Calculated longitudinal speed of sound, maximum zone-centre phonon frequency without LO shift and Poisson's ratio across crystals of three elements

Calculations with PET-OMAD-S in UPET supply the longitudinal speed of sound, maximum zone-centre phonon frequency without LO shift and Poisson's ratio of 8 crystals of three elements, which the following table sets side by side. One column, the mean atomic mass, stands apart: the formula determines it, not the calculations.

| crystal | mean atomic mass (u) | longitudinal speed of sound (km/s) | max. phonon at Γ, no LO shift (cm⁻¹) | Poisson's ratio |
|---|---|---|---|---|
| Sc4AlN5 (Immm) | 27.7 | 9.9 | 696.4 | 0.20 |
| HfTi3C4 (P-43m) | 46.3 | 6.3 | 681.1 | 0.37 |
| Cu3PS4 (Pm) | 43.7 | 5.2 | 448.9 | 0.36 |
| Ti4Si3Ge (P2/m) | 43.5 | 6.1 | 374.6 | 0.34 |
| ZrHfV4 (Cm) | 78.9 | 4.1 | 287.0 | 0.48 |
| NaAlGe (half-Heusler) | 40.9 | 5.3 | 253.7 | 0.27 |
| Zr4ZnPt (C2/m) | 104.2 | 4.3 | 221.2 | 0.35 |
| Ag7Au2Sn3 (Amm2) | 125.4 | 3.1 | 162.4 | 0.45 |

Crystals with a higher mean atomic mass mostly have a higher Poisson's ratio as well. Compare Zr4ZnPt with HfTi3C4. The mean atomic mass is higher for Zr4ZnPt, 104.2 u against 46.3 u, and still the Poisson's ratio of Zr4ZnPt is lower: 0.35 against 0.37.